## Table of distance to the site's neighbours and change in volume per atom for bismuth-doped crystals that contain sulfur

We consider 8 bismuth-doped crystals that contain sulfur. Their distance to the site's neighbours and change in volume per atom were calculated with VASP 6.6.1 at the PBE+D3(BJ) level and are listed below.

```json
[
  {"crystal": "NbMo3S8", "crystal structure": "Pmm2", "defect": "Bi-doped, cell of 24 atoms", "mean distance to neighbours (Å)": 2.638, "change in volume (%)": 5.4},
  {"crystal": "MoSeS", "crystal structure": "P-3m1", "defect": "Bi-doped, cell of 36 atoms", "mean distance to neighbours (Å)": 2.704, "change in volume (%)": 3.5},
  {"crystal": "PtSeS", "crystal structure": "P3m1", "defect": "Bi-doped, cell of 24 atoms", "mean distance to neighbours (Å)": 2.777, "change in volume (%)": 3.2},
  {"crystal": "NbWSe3S", "crystal structure": "P3m1", "defect": "Bi-doped, cell of 24 atoms", "mean distance to neighbours (Å)": 3.037, "change in volume (%)": 1.5},
  {"crystal": "W4Se7S", "crystal structure": "P3m1", "defect": "Bi-doped, cell of 36 atoms", "mean distance to neighbours (Å)": 2.894, "change in volume (%)": 1.3},
  {"crystal": "ZrSnTeS3", "crystal structure": "P3m1", "defect": "Bi-doped, cell of 36 atoms", "mean distance to neighbours (Å)": 2.778, "change in volume (%)": 0.6},
  {"crystal": "ZrTiSe2S2", "crystal structure": "P-3m1", "defect": "Bi-doped, cell of 24 atoms", "mean distance to neighbours (Å)": 3.079, "change in volume (%)": 0.2},
  {"crystal": "Mo4Te3Se2S3", "crystal structure": "P3m1", "defect": "Bi-doped, cell of 36 atoms", "mean distance to neighbours (Å)": 2.878, "change in volume (%)": 0.1}
]
```

The change in volume per atom is largest for Bi-doped NbMo3S8, at 5.4 %, and smallest for Bi-doped Mo4Te3Se2S3, at 0.1 %. The change in volume per atom and the distance to the site's neighbours tend to move in opposite directions: where the change in volume per atom is larger, the distance to the site's neighbours is usually smaller.

An exception is Bi-doped NbWSe3S. Its change in volume per atom of 1.5 % exceeds the 0.6 % of Bi-doped ZrSnTeS3, but its distance to the site's neighbours, 3.037 Å, is larger than that of Bi-doped ZrSnTeS3, 2.778 Å. For the 3 crystals that contain molybdenum, the change in volume per atom averages 3.0 %, against 1.4 % for the other crystals.